Films with (001) faces that contain oxygen: surface energy, electron affinity, ionisation energy and band gap

For 8 films with (001) faces that contain oxygen, the surface energy, electron affinity, ionisation energy and band gap were calculated with r2SCAN+D3(BJ) using the unnamed code. The results are given below.

\begin{tabular}{lrrrrrr}
\hline
crystal & crystal structure & film & surface energy (J/m²) & electron affinity (eV) & ionisation energy (eV) & band gap (eV) \\
\hline
CO2(001) & P4\_12\_12 & 4.2 Å & -0.514 & 3.463 & 9.410 & 5.947 \\
HfO2(001) & P2\_1/c & 13.1 Å & 1.943 & 3.102 & 7.372 & 4.270 \\
SiO2(001) & rutile & 8.0 Å & 3.079 & 3.606 & 7.087 & 3.481 \\
SnO2(001) & rutile & 9.7 Å & 2.298 & 5.568 & 6.820 & 1.252 \\
Ag2SeO4(001) & Fddd & 9.4 Å & 0.502 & 5.328 & 6.582 & 1.254 \\
LaSbO4(001) & Pbcn & 7.7 Å & 1.417 & 3.674 & 6.509 & 2.836 \\
Ag2CO3(001) & P2\_1/m & 4.9 Å & 0.682 & 4.144 & 5.913 & 1.769 \\
Na2Be2O3(001) & P2\_1/c & 4.9 Å & 1.145 & 1.320 & 4.918 & 3.599 \\
\hline
\end{tabular}

- The electron affinity ranges from 1.320 eV for Na2Be2O3(001) to 5.568 eV for SnO2(001).
- Across the table, the band gap generally falls as the electron affinity rises.
- The tendency does not hold for CO2(001) and Na2Be2O3(001). Although CO2(001) has the larger electron affinity, 3.463 eV compared with 1.320 eV, its band gap of 5.947 eV is larger than the 3.599 eV of Na2Be2O3(001).